The formation energy, shear modulus and minimum optical phonon frequency listed here for 7 crystals that contain potassium are calculated values (PET-MAD-S 1.6, UPET).

```
crystal           structure  formation energy (eV/atom)  shear modulus (GPa)  min. optical phonon at Γ (cm⁻¹)
KTlTe                  Pnma                      -0.846                 4.42                               20
K6NbAsSe8                R3                      -1.162                 5.99                               20
KSc2AgTe4              P2/m                      -1.164                13.22                              -34
K6NbVSe8                 R3                      -1.296                 5.12                               20
KSc2AgSe4              P2/m                      -1.534                19.70                              -31
KSc2AgS4               P2/m                      -1.711                21.01                              -37
KBaF3      cubic perovskite                      -3.229                15.61                             -158
```

- A higher minimum optical phonon frequency generally goes with a higher formation energy here, though not in every case.
- Not every pair fits. Although the minimum optical phonon frequency of K6NbVSe8 is higher than that of KSc2AgTe4 (20 cm⁻¹, -34 cm⁻¹), its formation energy, -1.296 eV/atom, is lower than the -1.164 eV/atom of KSc2AgTe4.
- No steady rise or fall in minimum optical phonon frequency appears down the group: KSc2AgS4 -37 cm⁻¹, KSc2AgSe4 -31 cm⁻¹, KSc2AgTe4 -34 cm⁻¹.
- Averaged over the 3 crystals that contain selenium, the minimum optical phonon frequency is 3 cm⁻¹, against -52 cm⁻¹ for the rest.

The phonon table gives imaginary frequencies with a minus sign. Their presence means that the structure is not stable in this form. Calculations of this kind do not show whether all of these crystals can be made. Some exist only on paper.